## Comparing mean nearest-neighbour distance and surface energy across films that contain germanium

Here, 17 films that contain germanium are listed with their mean nearest-neighbour distance and surface energy. Each value was computed with PET-MAD-S 1.6 in UPET.

```
crystal,crystal structure,film,mean nearest-neighbour distance (Å),surface energy (J/m²)
TiSiGe(010),Fdd2,10.7 Å,2.537,1.733
LaCu2Ge2(100),I4/mmm,4.2 Å,2.530,1.347
SnGeSiC(11-20),R3m,3.8 Å,1.997,0.974
WGe2(001),I4/mmm,16.4 Å,2.652,1.327
W2Si3Ge(010),Amm2,4.6 Å,2.532,2.086
HfPtGe(110),half-Heusler,6.5 Å,2.600,2.097
Si2GeC(100),P-4m2,12.2 Å,2.049,0.895
GePbC(11-20),P-3m1,5.8 Å,1.998,0.961
PtGe(001),Pnma,12.2 Å,2.510,1.153
Ge2Sb2Te5(010),Cm,6.0 Å,2.758,0.084
Sc2Ge2Te3Se2(010),Cm,5.7 Å,2.675,0.170
NiPdGe(001),P4/nmm,18.6 Å,2.411,1.175
GeSn2C(11-20),R3m,7.7 Å,2.278,0.669
Cr3GeN(100),P-42_1m,5.3 Å,1.977,2.091
TiVSi2Ge2(110),F222,4.2 Å,2.451,1.323
ZnGeO3(11-20),R-3,10.1 Å,1.863,1.412
SiGeO4(100),Pmn2_1,7.0 Å,1.756,2.510
```

Among these crystals, the mean nearest-neighbour distance is largest for Ge2Sb2Te5(010), with 2.758 Å. It is smallest for SiGeO4(100), with 1.756 Å. The surface energy does not show a clear connection to the mean nearest-neighbour distance here. HfPtGe(110) and Cr3GeN(100) have nearly the same surface energy, 2.097 J/m² and 2.091 J/m². Their mean nearest-neighbour distance, however, is clearly different: 2.600 Å against 1.977 Å.